Calculated volume per atom and density of crystals of three elements

We calculated the volume per atom and density of 10 crystals of three elements with PET-MAD-S 1.6 in UPET and list the results below.

| crystal | structure | volume per atom (Å³) | density (g/cm³) |
|---|---|---|---|
| Sn3TeS2 | P-3m1 | 27.1 | 5.58 |
| Cd3TeSe2 | Immm | 24.7 | 6.97 |
| SrHfAs6 | Cm | 22.6 | 6.57 |
| ZnGeAs2 | P-4m2 | 22.6 | 5.28 |
| Cs2SnF6 | P-3m1 | 19.1 | 4.81 |
| HfSO | P2_13 | 15.2 | 8.24 |
| InAlN2 | Pmc2_1 | 12.7 | 5.53 |
| Si5PbC6 | Cm | 11.5 | 5.04 |
| Nb2VN3 | P-3m1 | 10.1 | 7.66 |
| Al5InN6 | C2/m | 9.0 | 5.13 |

No crystal in the table exceeds HfSO in density, at 8.24 g/cm³, and none falls below Cs2SnF6, at 4.81 g/cm³. Between the density and the volume per atom of these crystals there is no clear connection. Density equals the mean atomic mass divided by the volume per atom. With mass in u and volume in Å³, multiplying by 1.6605 gives the density in g/cm³. Sn3TeS2 and InAlN2 have nearly the same density, 5.58 g/cm³ and 5.53 g/cm³, but clearly different values of volume per atom, 27.1 Å³ and 12.7 Å³.